### Effective hole mass and effective electron mass across a set of crystals of space group P3m1

Below are the effective hole mass and effective electron mass of 11 crystals of space group P3m1. All values come from calculations with PBE in VASP.

\begin{tabular}{lrr}
\hline
crystal & hole mass (mₑ) & electron mass (mₑ) \\
\hline
BaSr2Ti3O9 & 1.3 & 1.0 \\
Mg2PbSeS2 & 1.2 & 0.7 \\
ZrSnC2 & 0.4 & 0.6 \\
Mg4GeSnO8 & 5.0 & 0.4 \\
MgZn2GeO4 & 2.7 & 0.3 \\
Pb4Te3Se & 0.4 & 0.3 \\
ScAl2BP4 & 0.5 & 0.2 \\
Zn5CdS6 & 0.6 & 0.2 \\
Ca2CdHgS4 & 0.4 & 0.2 \\
AlIn2P3 & 0.2 & 0.1 \\
Zn8Te3Se4S & 0.3 & 0.1 \\
\hline
\end{tabular}

Where the effective electron mass is larger, the effective hole mass is usually larger too. With an effective electron mass of 0.6 mₑ, ZrSnC2 exceeds Zn5CdS6 (0.2 mₑ) in this respect, yet the effective hole mass of ZrSnC2, 0.4 mₑ, is smaller than that of Zn5CdS6, 0.6 mₑ. Of the entries, 3 contain oxygen, and their mean effective hole mass is 3.0 mₑ, compared with 0.5 mₑ for the remaining crystals. Of all entries, Mg4GeSnO8 shows the largest effective hole mass and AlIn2P3 the smallest, with 5.0 mₑ and 0.2 mₑ respectively.